Point defects in crystals that contain titanium compared by density of states near the Fermi level, substitution energy and distance to the site's neighbours

The table below gathers 12 point defects in crystals that contain titanium and gives their density of states near the Fermi level, substitution energy and distance to the site's neighbours, all calculated with r2SCAN in the unnamed code.

```
crystal    crystal structure                                                               defect  DOS within 0.4 eV of the Fermi level (states/eV per atom)  substitution energy (eV)  mean distance to neighbours (Å)
Ti3Al8W                 Amm2                                           Mn-doped, cell of 36 atoms                                                        0.5                       1.0                             2.79
HfTi7N4                 Amm2                                            S-doped, cell of 24 atoms                                                        0.5                       1.8                             2.27
Ti4Co7Ge6              Im-3m                                           Sn-doped, cell of 34 atoms                                                        0.7                       1.2                             2.51
TiAlCu2              Heusler                                           Ag-doped, cell of 32 atoms                                                        0.4                       0.8                             2.67
Ti2AlN              P6_3/mmc                                            F-doped, cell of 32 atoms                                                        0.4                       1.0                             2.22
Ti6TaVC4                  Cm                                           Hf-doped, cell of 24 atoms                                                        0.6                       0.2                             2.23
Ti2NbN3               I4/mmm                                           Sn-doped, cell of 30 atoms                                                        0.4                       5.1                             2.14
HfTi3Si8                C222                                           As-doped, cell of 36 atoms                                                        0.3                      −0.1                             2.72
ZrHfTiN3                Imm2                                            C-doped, cell of 30 atoms                                                        0.4                       1.4                             2.21
TiAl                  P4/mmm                                           Hf-doped, cell of 32 atoms                                                        0.8                       0.2                             2.88
TiReSi                 P-62m                                           Mo-doped, cell of 27 atoms                                                        0.3                       0.6                             2.49
TiN                   I4/mmm  C-doped, +0.75% biaxial strain in the (001) plane, cell of 32 atoms                                                        0.4                       1.6                             2.10
```

At one end of the range stands Hf-doped TiAl, whose distance to the site's neighbours of 2.88 Å is the largest here. At the other end is C-doped TiN, with 2.10 Å. There is a general trend linking the two properties. Crystals whose distance to the site's neighbours is larger mostly have a substitution energy that is lower. The trend does not always hold. Mn-doped Ti3Al8W has a larger distance to the site's neighbours than Hf-doped Ti6TaVC4 (2.79 Å against 2.23 Å), yet its substitution energy is higher: 1.0 eV compared with 0.2 eV.

These are neutral defects, and their energies are measured against the pure elements with which atoms are exchanged.